Below you'll find mean nearest-neighbour distance, elastic constant C13, bulk modulus and formation energy for 6 crystals that contain phosphorus. These are calculated values. I used UPET 0.3.1 with PET-OMat-S+D3(BJ).

```
crystal	structure	mean nearest-neighbour distance (Å)	C13 (GPa)	bulk modulus (GPa)	formation energy (eV/atom)
Ga4In4Sb4As3P	P3m1	2.53	24.57	51.99	-0.132
In4As3P	R3m	2.61	31.57	55.51	-0.166
Ga4Sb2AsP	I-42m	2.47	42.00	59.64	-0.171
GaIn5P6	P-4m2	2.51	52.94	67.19	-0.211
Ga5AsP4	I-4	2.37	56.15	77.99	-0.380
InPS4	I-4	2.13	23.05	22.84	-0.482
```

Every crystal has the same rank for bulk modulus as for elastic constant C13. Ga5AsP4 has the highest elastic constant C13, at 56.15 GPa. InPS4 has the lowest, at 23.05 GPa.